Calculated lattice parameters a for crystals of space group I4_1/amd that contain indium

PBE calculations in VASP supplied the lattice parameters a of the 7 crystals of space group I4_1/amd that contain indium in the following table. The column of mean atomic mass derives from the formula alone, not from the calculations.

| crystal | mean atomic mass (u) | a (Å) |
|---|---|---|
| In | 115 | 6.027 |
| In2CdGe2 | 97 | 5.148 |
| In2AgGe2 | 97 | 4.908 |
| YInN2 | 58 | 4.886 |
| InAlN2 | 42 | 4.467 |
| LiInO2 | 38 | 4.375 |
| LiIn2Ge2 | 76 | 4.284 |

No crystal in the table exceeds In in lattice parameter a (6.027 Å), and none falls below LiIn2Ge2 (4.284 Å). Sorting the table by lattice parameter a shows the mean atomic mass increasing for the most part. InAlN2 and LiIn2Ge2 do not fit the pattern. With 4.467 Å, InAlN2 has a larger lattice parameter a than LiIn2Ge2 with 4.284 Å, yet the mean atomic mass of InAlN2 (42 u) is lower than that of LiIn2Ge2 (76 u). In2AgGe2 and YInN2 have almost the same lattice parameter a (4.908 Å and 4.886 Å) but a clearly different mean atomic mass (97 u and 58 u).